Crystals that contain oxygen, calculated minimum optical phonon frequency and maximum zone-centre phonon frequency without LO shift

Set: 8 crystals that contain oxygen. Quantities: minimum optical phonon frequency and maximum zone-centre phonon frequency without LO shift. Source: SevenNet-0 calculations in SevenNet 0.13.0.

```
crystal     structure  min. optical phonon at Γ (cm⁻¹)  max. phonon at Γ, no LO shift (cm⁻¹)
Li3OF           Pm-3m                          -229.82                                   753
Sr3Sc2TiO9      P-3m1                           -83.63                                   719
NbInSn2O6        Amm2                            63.18                                   713
TaRuO4           Cmmm                            43.74                                   680
SrLa2Hf3O9      P-3m1                          -154.10                                   657
Sc2GaBiO6          Cm                           -52.50                                   615
InFeO3            R-3                           124.79                                   581
Y2O3            P-3m1                           124.41                                   474
```

A higher minimum optical phonon frequency usually goes with a lower maximum zone-centre phonon frequency without LO shift in this table. The trend fails for NbInSn2O6 against SrLa2Hf3O9. Minimum optical phonon frequency: 63.18 cm⁻¹ and -154.10 cm⁻¹. Maximum zone-centre phonon frequency without LO shift: 713 cm⁻¹ and 657 cm⁻¹. The maximum zone-centre phonon frequency without LO shift of NbInSn2O6 is higher despite the higher minimum optical phonon frequency. The minimum optical phonon frequency spans from -229.82 cm⁻¹ for Li3OF to 124.79 cm⁻¹ for InFeO3. Where a frequency below is negative, it is imaginary. In that case the structure does not hold in this form.